### Band gaps of crystals that contain oxygen

Calculations with r2SCAN, run in GPAW 26.7.0, provide the band gaps of the 11 crystals that contain oxygen in the table below. Unlike the other columns, the mean atomic mass comes from the formula alone, not from the calculations. These calculations leave open whether every crystal here can be made. Some of them exist only on paper.

| crystal | mean atomic mass (u) | band gap (eV) |
|---|---|---|
| ZrTiO4 (Pmma) | 34 | 2.46 |
| In2O3 (P2_1/m) | 56 | 1.02 |
| CsLaSn2O6 (P4/mmm) | 61 | 1.74 |
| HfTi2SiO8 (Pmmm) | 36 | 1.75 |
| MgHfZnSnO6 (R3) | 48 | 3.87 |
| Cu2PbO3 (Cmmm) | 64 | 0.00 |
| SrTi2SnO6 (P4/mmm) | 40 | 1.79 |
| TlW2BiO6 (Pmm2) | 88 | 0.00 |
| K3TaNb2O9 (Amm2) | 42 | 2.47 |
| SiSbAsO7 (P6_3) | 34 | 3.09 |
| BaTaPO2 (P4/mmm) | 76 | 0.00 |

- CsLaSn2O6 and HfTi2SiO8 have nearly the same band gap (1.74 eV and 1.75 eV) but clearly different mean atomic masses (61 u and 36 u).
- The band gap and the mean atomic mass tend to move in opposite directions: a larger band gap usually comes with a lower mean atomic mass.
- MgHfZnSnO6 runs against this tendency: its band gap is larger than that of ZrTiO4 (3.87 eV against 2.46 eV), yet its mean atomic mass is higher (48 u against 34 u).
- The mean band gap is 2.47 eV among the 3 crystals that contain tin, compared with 1.35 eV among the others.